Table of Poisson's ratio, Young's modulus and volume per atom for crystals that contain oxygen

The table lists the Poisson's ratio, Young's modulus and volume per atom of 11 crystals that contain oxygen, calculated with SevenNet-0 in SevenNet.

```
crystal	structure	Poisson's ratio	Young's modulus (GPa)	volume per atom (Å³)
EuNb2O6	P4/mmm	0.368	137	14.254
Mg3CdO4	P3m1	0.350	92	13.381
Cr3FeCo2O8	R-3m	0.373	122	10.961
SnO2	Pbca	0.317	164	13.190
YTi2CuO6	Pmn2_1	0.322	112	11.572
HfO2	rutile	0.293	242	12.718
Li2AgAuO2	Fmmm	0.344	51	13.837
SnO2	P4_2/mnm	0.300	201	12.598
Ca2TiMnO6	Fm-3m	0.267	207	11.298
LuAlGa2O6	R3	0.313	198	10.482
Mg5CuO6	Cm	0.345	113	11.376
```

Values of the Young's modulus range from 51 GPa for Li2AgAuO2 to 242 GPa for HfO2. A higher Young's modulus mostly goes with a lower Poisson's ratio. An exception is seen for Cr3FeCo2O8 and Li2AgAuO2: Cr3FeCo2O8 has the higher Young's modulus of the two (122 GPa against 51 GPa), yet its Poisson's ratio is higher (0.373 against 0.344).